**On the distance to the site's neighbours and substitution energy of silicon-doped crystals**

The table below lists the distance to the site's neighbours and substitution energy of 19 silicon-doped crystals, all calculated at the PET-MAD-S 1.6 level with UPET.

| crystal | crystal structure | defect | mean distance to neighbours (Å) | substitution energy (eV) |
|---|---|---|---|---|
| Ga5Pd | I4/mcm | Si-doped, cell of 24 atoms | 2.43 | 0.659 |
| AlGaO3 | R3c | Si-doped, cell of 40 atoms | 1.83 | 2.064 |
| AlInSbP | R3m | Si-doped, cell of 28 atoms | 2.53 | 1.435 |
| TiMoCN | P3m1 | Si-doped, cell of 32 atoms | 2.38 | 2.063 |
| MgAl3 | Cmmm | Si-doped, cell of 32 atoms | 2.89 | 0.436 |
| HgP4 | P2_1/c | Si-doped, cell of 30 atoms | 2.25 | 0.316 |
| Sc3AlN4 | I4/mmm | Si-doped, cell of 32 atoms | 2.16 | 1.662 |
| Ti2AlC | P6_3/mmc | Si-doped, cell of 32 atoms | 2.94 | -0.266 |
| Ga6Sb3As2P | Cm | Si-doped, cell of 24 atoms | 2.40 | 0.504 |
| NbAlRu2 | Heusler | Si-doped, cell of 32 atoms | 2.63 | 0.580 |
| GaAlAs2 | Cm | Si-doped, cell of 36 atoms | 2.40 | 0.810 |
| Ti3NbC4 | Pmmm | Si-doped, cell of 32 atoms | 2.36 | 3.066 |
| Al4Ga2As5P | Cm | Si-doped, cell of 36 atoms | 2.39 | 1.982 |
| PdIrGe | P-62m | Si-doped, cell of 27 atoms | 2.52 | -0.868 |
| Ba2In2O5 | Ima2 | Si-doped, cell of 36 atoms | 1.99 | -1.849 |
| AlGa7Pt4 | P-43m | Si-doped, cell of 48 atoms | 2.49 | 0.161 |
| Y2H2C | P-3m1 | Si-doped, cell of 30 atoms | 2.74 | 0.958 |
| Cu3SbS4 | I-42m | Si-doped, cell of 32 atoms | 2.17 | -1.821 |
| AlP | NiAs type | Si-doped, cell of 48 atoms | 2.58 | 1.928 |

No crystal in the table exceeds Si-doped Ti2AlC in distance to the site's neighbours (2.94 Å), and none falls below Si-doped AlGaO3 (1.83 Å). As far as these crystals are concerned, the distance to the site's neighbours and the substitution energy seem to vary independently. A similar distance to the site's neighbours does not guarantee a similar substitution energy: Si-doped Ga6Sb3As2P (2.40 Å) and Si-doped Ti3NbC4 (2.36 Å) have substitution energies of 0.504 eV and 3.066 eV respectively. In what follows the defects carry no charge, and the pure elements serve as the reference for atoms added or removed.